I calculated the Debye temperature and elastic constant C33 of 7 crystals of space group P-6m2 that contain platinum with PET-OMat-S, using UPET, and put the results in the table below.

```
crystal     elastic Debye temperature (K)  C33 (GPa)
Ag4Pt3Ir                            254.1      263.1
Ag4PtIr3                            262.7      266.3
Co6NiPt                             426.5      330.4
MnFe4CoPt2                          316.7      369.2
NiPtRu2                             375.7      412.6
PtRu5                               439.5      536.3
Pt3Ru3W2                            378.5      555.6
```

As a rough trend, the entries with a higher Debye temperature also have a higher elastic constant C33. One case that doesn't fit is Co6NiPt compared with NiPtRu2. The Debye temperature of Co6NiPt is 426.5 K and that of NiPtRu2 is 375.7 K, but the elastic constant C33 of Co6NiPt (330.4 GPa) is lower than the 412.6 GPa of NiPtRu2. PtRu5 has the highest Debye temperature in the table at 439.5 K, and Ag4Pt3Ir has the lowest Debye temperature at 254.1 K.